Results on surface energy and density of states near the Fermi level for films with (010) faces

Listed below are the surface energy and density of states near the Fermi level of 17 films with (010) faces. All values are calculated, with PBEsol as the method and VASP as the program.

| crystal | crystal structure | film | surface energy (J/m²) | DOS within 0.2 eV of the Fermi level (states/eV per atom) |
|---|---|---|---|---|
| TaNbB2(010) | Amm2 | 4.9 Å | 4.3 | 0.73 |
| W3Mo(010) | Cmmm | 8.9 Å | 3.4 | 0.70 |
| CoNiSi2(010) | Pmc2_1 | 23.0 Å | 3.3 | 0.39 |
| FeNiB2(010) | P2_1/m | 4.5 Å | 3.2 | 0.54 |
| TiW(010) | Cmmm | 11.3 Å | 2.7 | 1.38 |
| TaNbAl6(010) | C2/m | 3.8 Å | 2.2 | 1.00 |
| Pt3Ge(010) | C2/m | 11.7 Å | 2.0 | 0.61 |
| TiAl(010) | C2/m | 10.2 Å | 2.0 | 0.75 |
| NiCu5(010) | C2/m | 15.1 Å | 2.0 | 0.45 |
| TiPtSi2(010) | Pmn2_1 | 5.5 Å | 1.8 | 0.81 |
| AgAuPt2(010) | C2/m | 8.4 Å | 1.8 | 0.80 |
| TiGe2(010) | Fddd | 10.8 Å | 1.6 | 0.54 |
| YPt(010) | Pnma | 9.0 Å | 1.5 | 0.60 |
| Al3Cu2Ir(010) | Cmmm | 6.3 Å | 1.4 | 0.37 |
| NiAs(010) | Cmc2_1 | 16.2 Å | 1.0 | 0.50 |
| NbVS4(010) | Cmmm | 4.1 Å | 0.7 | 1.25 |
| InSn(010) | C2/m | 10.2 Å | 0.5 | 0.52 |

A comparison of surface energy and density of states near the Fermi level across the table reveals no clear trend. Of the crystals in the table, TaNbB2(010) has the highest surface energy, at 4.3 J/m², and InSn(010) the lowest, at 0.5 J/m².